## Computed values of maximum shift of a host atom, outward shift of the neighbours and defect formation energy for barium vacancies in crystals that contain oxygen

For 10 barium vacancies in crystals that contain oxygen, the maximum shift of a host atom, outward shift of the neighbours and defect formation energy given below were calculated with SevenNet-0, using SevenNet.

```
crystal,crystal structure,defect,max. shift of a host atom (Å),mean outward shift of neighbours (Å),defect formation energy (eV)
Ba2TiSnO6,Amm2,"Ba vacancy, cell of 29 atoms",0.1,0.071,8.29
Ba2ZrTiO6,Fm-3m,"Ba vacancy, cell of 29 atoms",0.1,0.054,8.19
Ba2YNbO6,Fm-3m,"Ba vacancy, cell of 29 atoms",0.1,0.092,8.02
BaZrO3,P4/mmm,"Ba vacancy, +1.5% biaxial strain in the (001) plane, cell of 29 atoms",0.1,0.115,8.01
Ba2ZrSnO6,P4/mmm,"Ba vacancy, cell of 29 atoms",0.1,0.110,8.01
Ba3ZrSnO7,I4mm,"Ba vacancy (site 1 of 3), cell of 23 atoms",0.1,0.057,7.70
Ba2TaBiO6,I4/m,"Ba vacancy, cell of 29 atoms",0.6,0.115,6.17
Ba2NaCu2AgO4,P-1,"Ba vacancy, cell of 29 atoms",1.2,0.324,4.25
Ba2TiTaO6,P4/mmm,"Ba vacancy, cell of 29 atoms",0.3,0.032,2.55
BaO2,Immm,"Ba vacancy, −1.6% biaxial strain in the (100) plane, cell of 23 atoms",0.3,0.162,-0.19
```

Of the crystals listed, the Ba vacancy in Ba2TiSnO6 has the highest defect formation energy (8.29 eV) and the Ba vacancy in BaO2 the lowest (−0.19 eV). Crystals with a larger maximum shift of a host atom generally have a lower defect formation energy.

The Ba vacancy in Ba2NaCu2AgO4 departs from this tendency: its maximum shift of a host atom is larger than that of the Ba vacancy in BaO2 (1.2 Å against 0.3 Å), yet its defect formation energy is higher (4.25 eV against −0.19 eV). The mean defect formation energy is 7.98 eV for the 4 crystals that contain zirconium and 4.85 eV for the rest. Energies are for neutral defects. Atoms removed from or added to the crystal are taken from or returned to the pure elements.